## Density of states near the Fermi level, maximum atomic spin moment and degree of spin polarisation near the Fermi level of crystals of two elements

The values in the following table are the density of states near the Fermi level, maximum atomic spin moment and degree of spin polarisation near the Fermi level of 7 crystals of two elements. I obtained them from LDA calculations carried out in VASP 6.6.1. The structures used here had been relaxed beforehand with PBEsol, not with the method of the calculations themselves.

<table>
<tr><th>crystal</th><th>DOS within 0.2 eV of the Fermi level (states/eV per atom)</th><th>max. spin moment of an atom (μB)</th><th>degree of spin polarisation (%)</th></tr>
<tr><td>Hf3V2 (P3m1)</td><td>1.40</td><td>0.920</td><td>7.72</td></tr>
<tr><td>MnBi (NiAs type)</td><td>0.63</td><td>3.216</td><td>10.13</td></tr>
<tr><td>Fe4N (Pm-3m)</td><td>1.11</td><td>2.888</td><td>11.17</td></tr>
<tr><td>MnGe (P2_13)</td><td>1.00</td><td>1.116</td><td>16.54</td></tr>
<tr><td>AlCo (C2/m)</td><td>0.88</td><td>0.340</td><td>23.71</td></tr>
<tr><td>Mn3Fe5 (Cmm2)</td><td>1.41</td><td>2.065</td><td>33.97</td></tr>
<tr><td>Co3Cu (P-6m2)</td><td>1.01</td><td>1.503</td><td>58.85</td></tr>
</table>

The highest density of states near the Fermi level in the table belongs to Mn3Fe5 (1.41 states/eV per atom), the lowest to MnBi (0.63 states/eV per atom). I find no clear connection between density of states near the Fermi level and degree of spin polarisation near the Fermi level among these crystals. With densities of states near the Fermi level of 1.40 states/eV per atom and 1.41 states/eV per atom, Hf3V2 and Mn3Fe5 are almost alike in this respect. Their degrees of spin polarisation near the Fermi level, 7.72 % and 33.97 %, are not.